# Results for crystals that contain phosphorus: formation energy and volume per atom

For 9 crystals that contain phosphorus, the formation energy and volume per atom were calculated in UPET 0.3.1 with PET-MAD-S 1.6, and the table collects the results.

```
crystal      structure  formation energy (eV/atom)  volume per atom (Å³)
MoP2          P6_3/mmc                        0.29                 14.95
LiNbP2            R-3m                       −0.69                 17.03
Si3P4            I-43d                        0.02                 18.69
AlB2Sb3P6         P31m                        0.04                 20.32
Al4SbP3           Amm2                       −0.54                 22.61
CaLiAlP2          Pmmm                       −0.35                 23.68
Al2In3As2P3        R3m                       −0.46                 24.57
Sc2PBr2Cl         Pmmm                       −1.68                 24.80
Y4P2SeS2         P-42m                       −1.57                 30.31
```

At the top of the range in volume per atom stood Y4P2SeS2 with 30.31 Å³, and at the bottom MoP2 with 14.95 Å³. Crystals with a larger volume per atom mostly had a lower formation energy. This did not hold for CaLiAlP2 and LiNbP2. CaLiAlP2 had a larger volume per atom (23.68 Å³, against 17.03 Å³ for LiNbP2), and yet its formation energy was higher: −0.35 eV/atom against −0.69 eV/atom.